### Computed longitudinal speed of sound, band gap and bulk modulus for crystals of space group C2/m that contain oxygen

The entries in the table are the longitudinal speed of sound, band gap and bulk modulus of 18 crystals of space group C2/m that contain oxygen, computed with PBEsol in the unnamed code.

```
crystal	longitudinal speed of sound (km/s)	band gap (eV)	bulk modulus (GPa)
Cs2CuAuO2	2.222	1.174	20
Rb2CuAuO2	2.460	1.145	21
Ba2Nb2O7	4.140	4.348	53
MgTa2O6	5.016	4.444	117
Sr2Nb2O7	5.309	4.021	83
HfGeO4	5.336	3.441	150
La2YCu3O6	5.352	2.438	116
Y2ScAg3O6	5.364	2.424	123
Sr4MnPdO6	5.717	0.000	107
ScInCu2O4	5.886	1.168	140
Ca2LaTaO6	5.966	3.413	139
Ce3TiO8	6.188	1.793	200
Ce3HfO8	6.306	1.976	207
Na3Y2ScO6	6.497	4.340	94
Ce3ZrO8	6.703	2.004	205
TaAlO4	6.882	4.127	193
Sc3Ga4InO12	7.390	2.635	188
MgTiO3	8.040	2.834	157
```

On the whole, the bulk modulus is higher where the longitudinal speed of sound is higher. The trend does not hold for Na3Y2ScO6 and HfGeO4. With 6.497 km/s, Na3Y2ScO6 has the higher longitudinal speed of sound (against 5.336 km/s for HfGeO4), but its bulk modulus is lower: 94 GPa against 150 GPa. The 4 crystals that contain copper have a mean longitudinal speed of sound of 3.980 km/s, compared with 6.061 km/s for the rest.